We calculated the density and volume per atom of 12 crystals that contain scandium with PBE, using VASP 6.6.1. The results are collected in the table. The mean atomic mass was not a result of the calculations. It follows from the formula.

```json
[
  {"crystal": "Ca3Sc", "structure": "Cu3Au type", "density (g/cm³)": 1.9, "volume per atom (Å³)": 37.0, "mean atomic mass (u)": 41.30},
  {"crystal": "Sc2SbAs", "structure": "P6/mmm", "density (g/cm³)": 4.2, "volume per atom (Å³)": 28.4, "mean atomic mass (u)": 71.65},
  {"crystal": "ScPb2", "structure": "P6/mmm", "density (g/cm³)": 9.0, "volume per atom (Å³)": 28.2, "mean atomic mass (u)": 153.12},
  {"crystal": "ScHf2", "structure": "P6_3/mmc", "density (g/cm³)": 9.7, "volume per atom (Å³)": 23.0, "mean atomic mass (u)": 133.98},
  {"crystal": "Sc5Al", "structure": "P-62m", "density (g/cm³)": 3.1, "volume per atom (Å³)": 22.8, "mean atomic mass (u)": 41.96},
  {"crystal": "Sc2As3Se3", "structure": "R-3m", "density (g/cm³)": 5.2, "volume per atom (Å³)": 21.8, "mean atomic mass (u)": 68.95},
  {"crystal": "ScS4", "structure": "Im-3m", "density (g/cm³)": 2.8, "volume per atom (Å³)": 20.9, "mean atomic mass (u)": 34.64},
  {"crystal": "ScAl2", "structure": "R-3m", "density (g/cm³)": 2.8, "volume per atom (Å³)": 19.3, "mean atomic mass (u)": 32.97},
  {"crystal": "Sc2GaP3", "structure": "P-6m2", "density (g/cm³)": 3.9, "volume per atom (Å³)": 17.7, "mean atomic mass (u)": 42.09},
  {"crystal": "ScMo3", "structure": "Cu3Au type", "density (g/cm³)": 8.0, "volume per atom (Å³)": 17.2, "mean atomic mass (u)": 83.20},
  {"crystal": "ScBe", "structure": "Cmcm", "density (g/cm³)": 2.7, "volume per atom (Å³)": 16.6, "mean atomic mass (u)": 26.98},
  {"crystal": "ScTl2PtN3", "structure": "P1", "density (g/cm³)": 9.9, "volume per atom (Å³)": 16.6, "mean atomic mass (u)": 98.69}
]
```

We found no clear connection between the mean atomic mass and the volume per atom of these crystals. Ca3Sc and Sc5Al were close in mean atomic mass, at 41.30 u and 41.96 u, yet far apart in volume per atom, at 37.0 Å³ and 22.8 Å³. PBE typically overestimates volumes slightly, so its densities are slightly low.